Calculations with TPSS in VASP 6.6.1 gave the band gap and effective electron mass shown here for 9 crystals of three elements. Lattice parameters and atomic positions come from an earlier relaxation with r2SCAN+rVV10. Unlike the other quantities, the mean atomic mass requires no calculation beyond the formula.

```
crystal	structure	mean atomic mass (u)	band gap (eV)	electron mass (mₑ)
B3AsN2	R32	22.6	1.1	0.85
SnPBr	P3m1	76.5	0.7	0.42
B3SbN2	R32	30.4	0.4	0.86
B3PN2	R32	15.2	1.8	1.13
GaBN2	Pmm2	27.1	2.3	0.45
W4Te7Se	Cm	142.3	0.8	0.63
SnAsBr	P3m1	91.2	0.3	0.37
AlBN2	Pmm2	16.5	2.7	0.47
GaB2N3	Cmcm	22.2	2.5	0.52
```

SnAsBr has the smallest band gap in the table, at 0.3 eV. The largest band gap, 2.7 eV, is found for AlBN2. A larger band gap mostly goes with a lower mean atomic mass in this set. The tendency does not hold in every case. Compare W4Te7Se and B3SbN2: the former has the larger band gap (0.8 eV against 0.4 eV), but its mean atomic mass is higher (142.3 u against 30.4 u). Along the series B3PN2 1.8 eV, B3AsN2 1.1 eV, B3SbN2 0.4 eV, the band gap decreases at each step down the group. The 6 crystals that contain boron have a mean band gap of 1.8 eV, the remaining ones a mean of 0.6 eV.